Calculated volume per atom and density of crystals of space group P-62m

Calculations with PBE in VASP 6.6.1 gave the volume per atom and density shown here. The table contains 8 crystals of space group P-62m. The mean atomic mass was taken from the formula, not from the calculations.

```
crystal  mean atomic mass (u)  volume per atom (Å³)  density (g/cm³)
Li4Cl                   12.64                  27.3            0.769
Si4B                    24.63                  17.5            2.342
Ca4As3                  55.01                  37.0            2.469
Si3B                    23.77                  13.6            2.908
MoSe3                   83.22                  29.2            4.731
Bi2TeO3                 98.93                  32.5            5.056
Y3TaF2                  80.94                  24.1            5.566
MoTe5                  122.33                  32.9            6.168
```

MoTe5 has the highest density, with 6.168 g/cm³. Li4Cl has the lowest, with 0.769 g/cm³. As a rule, a higher mean atomic mass comes with a higher density. The trend is clear but not strict. Against the trend, the density of Si4B is lower than that of Si3B, at 2.342 g/cm³ against 2.908 g/cm³. This holds although the mean atomic mass of Si4B is higher, at 24.63 u against 23.77 u. The less dense crystal is Si4B, although its atoms are heavier than those of Si3B. The reason is the volume per atom. It is 17.5 Å³ for Si4B and 13.6 Å³ for Si3B. Volumes calculated with PBE tend to be slightly larger than measured ones. The densities come out slightly too low as a result.